The table below has 7 crystals that contain lead in it. The columns are elastic constant C33, elastic constant C12 and extinction coefficient at 589 nm. None of it is measured. It all comes from PBEsol runs in VASP 6.6.1.

```
crystal             C33 (GPa)  C12 (GPa)  extinction coefficient at 589 nm
HfSnPb2O6 (P4/mmm)        329      94.09                             0.000
ZrTiPb2O6 (P4/mmm)        317     136.71                             0.009
ZrSnPb2O6 (P4/mmm)        302     134.23                             0.000
TaAlPb2O6 (P4/mmm)        301     111.55                             0.019
PbO2 (rutile)             262     125.91                             0.644
CdPbP2 (P-4m2)             76      33.74                             1.283
MgPbP2 (I-42d)             73      44.26                             1.471
```

Put the extinction coefficient at 589 nm next to the elastic constant C33. Mostly, when one goes up, the other goes down. But look at ZrTiPb2O6 and ZrSnPb2O6. ZrTiPb2O6 has the higher extinction coefficient at 589 nm, 0.009 against 0.000. Yet its elastic constant C33 is higher: 317 GPa against 302 GPa.